Results for films with (0001) faces: mean nearest-neighbour distance and surface energy

UPET calculations at the PET-OMat-S level provide the mean nearest-neighbour distance and surface energy listed here for 12 films with (0001) faces.

| crystal | crystal structure | film | mean nearest-neighbour distance (Å) | surface energy (J/m²) |
|---|---|---|---|---|
| Co(0001) | hcp | 6.0 Å | 2.445 | 2.1 |
| TaSi2(0001) | P6_422 | 8.7 Å | 2.563 | 2.0 |
| CoNi2(0001) | CdI2 type | 12.0 Å | 2.456 | 1.9 |
| Li3Al2(0001) | R-3m | 18.8 Å | 2.684 | 1.8 |
| WSi2(0001) | P6_222 | 8.9 Å | 2.518 | 1.7 |
| Sn3N4(0001) | P6_3/m | 8.6 Å | 2.030 | 1.5 |
| Cu(0001) | hcp | 19.1 Å | 2.550 | 1.4 |
| Lu(0001) | hcp | 8.2 Å | 3.345 | 0.9 |
| Ag(0001) | hcp | 7.2 Å | 2.923 | 0.7 |
| Te(0001) | P3_221 | 17.9 Å | 2.876 | 0.4 |
| CrSn2(0001) | P6_222 | 12.4 Å | 2.873 | 0.3 |
| In(0001) | hcp | 7.9 Å | 3.310 | 0.2 |

Surface energy ranges from 0.2 J/m² for In(0001) to 2.1 J/m² for Co(0001). Crystals with a higher surface energy mostly have a smaller mean nearest-neighbour distance. Compared with Sn3N4(0001), TaSi2(0001) has the higher surface energy (2.0 J/m² against 1.5 J/m²), yet its mean nearest-neighbour distance, at 2.563 Å against 2.030 Å, is larger.